We calculated the maximum atomic spin moment, formation energy, volume per atom and density of 11 crystals of space group R-3m with PBE in the unnamed plane-wave code, and the results are listed below.

```
crystal     max. spin moment of an atom (μB)  formation energy (eV/atom)  volume per atom (Å³)  density (g/cm³)
Ni2Cu5                                 0.246                      0.0083                 11.58             8.92
Ni3Ir                                  0.718                      0.0638                 12.15            12.58
Ni4Pt                                  0.753                      0.0324                 12.17            11.73
Cs4CrPtF12                             1.611                     -2.4807                 21.84             4.25
CoAg                                   1.867                      0.4378                 14.59             9.49
K4MnPtF12                              2.385                     -2.4361                 16.81             3.48
Li2Mn3NiO8                             2.452                     -1.7185                  9.96             4.35
Mn3SnP                                 2.671                      0.0284                 16.65             6.27
CrAl3Cd2S8                             2.677                     -0.9123                 19.80             3.68
Mn2Co4HgGe                             2.846                      0.0470                 12.57            10.22
FeAu4                                  2.998                      0.0869                 17.01            16.48
```

Looking down the formation energy column, the largest value belongs to CoAg (0.4378 eV/atom) and the smallest to Cs4CrPtF12 (-2.4807 eV/atom). If you sort the crystals by density, the formation energy generally climbs along with it, if not at every single step. Ni3Ir goes against this: its density is higher than that of CoAg (12.58 g/cm³ against 9.49 g/cm³), yet its formation energy is lower (0.0638 eV/atom against 0.4378 eV/atom). If we split the table, the 3 crystals that contain platinum come to a mean formation energy of -1.6281 eV/atom, against -0.2448 eV/atom for all others. Volumes calculated with PBE tend to be slightly larger than measured ones, which makes the densities slightly too low.